### Maximum shift of a host atom, outward shift of the neighbours and defect formation energy for a set of platinum vacancies in crystals that contain silicon

The table below lists the maximum shift of a host atom, outward shift of the neighbours and defect formation energy of 10 platinum vacancies in crystals that contain silicon, calculated with PET-MAD-S 1.6 in UPET.

```json
[
  {"crystal": "PtSiS", "crystal structure": "P2_13", "defect": "Pt vacancy, cell of 23 atoms", "max. shift of a host atom (Å)": 0.375, "mean outward shift of neighbours (Å)": 0.17, "defect formation energy (eV)": 4.906},
  {"crystal": "ZrPtSi2", "crystal structure": "Pmc2_1", "defect": "Pt vacancy, cell of 31 atoms", "max. shift of a host atom (Å)": 0.149, "mean outward shift of neighbours (Å)": -0.04, "defect formation energy (eV)": 2.603},
  {"crystal": "PdPtIr2Si4", "crystal structure": "Pm", "defect": "Pt vacancy, cell of 31 atoms", "max. shift of a host atom (Å)": 0.277, "mean outward shift of neighbours (Å)": -0.08, "defect formation energy (eV)": 2.387},
  {"crystal": "PtIrSi2", "crystal structure": "Cm", "defect": "Pt vacancy (site 3 of 3), cell of 31 atoms", "max. shift of a host atom (Å)": 0.301, "mean outward shift of neighbours (Å)": -0.07, "defect formation energy (eV)": 2.181},
  {"crystal": "PtSi", "crystal structure": "Pnma", "defect": "Pt vacancy, cell of 31 atoms", "max. shift of a host atom (Å)": 0.225, "mean outward shift of neighbours (Å)": -0.10, "defect formation energy (eV)": 1.999},
  {"crystal": "PtIrSiGe", "crystal structure": "Pmc2_1", "defect": "Pt vacancy, cell of 31 atoms", "max. shift of a host atom (Å)": 0.254, "mean outward shift of neighbours (Å)": -0.05, "defect formation energy (eV)": 1.998},
  {"crystal": "Ti3PtSi4", "crystal structure": "Pm", "defect": "Pt vacancy, cell of 31 atoms", "max. shift of a host atom (Å)": 0.697, "mean outward shift of neighbours (Å)": -0.16, "defect formation energy (eV)": 1.731},
  {"crystal": "ZrPt3Si4", "crystal structure": "Pm", "defect": "Pt vacancy (site 1 of 3), cell of 31 atoms", "max. shift of a host atom (Å)": 1.407, "mean outward shift of neighbours (Å)": -0.18, "defect formation energy (eV)": 1.629},
  {"crystal": "ThPt2Si2", "crystal structure": "Immm", "defect": "Pt vacancy, −1.2% biaxial strain in the (100) plane, cell of 24 atoms", "max. shift of a host atom (Å)": 0.113, "mean outward shift of neighbours (Å)": -0.09, "defect formation energy (eV)": 1.423},
  {"crystal": "Pt2Si3", "crystal structure": "P6_3/mmc", "defect": "Pt vacancy, cell of 29 atoms", "max. shift of a host atom (Å)": 0.706, "mean outward shift of neighbours (Å)": -0.12, "defect formation energy (eV)": 1.319}
]
```

Taken as a whole, the table shows a tendency for the outward shift of the neighbours to be larger in crystals whose defect formation energy is higher. The Pt vacancy in PdPtIr2Si4 goes against this trend. Its defect formation energy is higher than that of the Pt vacancy in PtIrSiGe, 2.387 eV against 1.998 eV. Yet its outward shift of the neighbours is smaller, −0.08 Å against −0.05 Å. Among these crystals, the Pt vacancy in PtSiS has the highest defect formation energy, at 4.906 eV, and the Pt vacancy in Pt2Si3 the lowest, at 1.319 eV. Each defect is taken as neutral, and its energy is computed for atoms exchanged with the pure elements.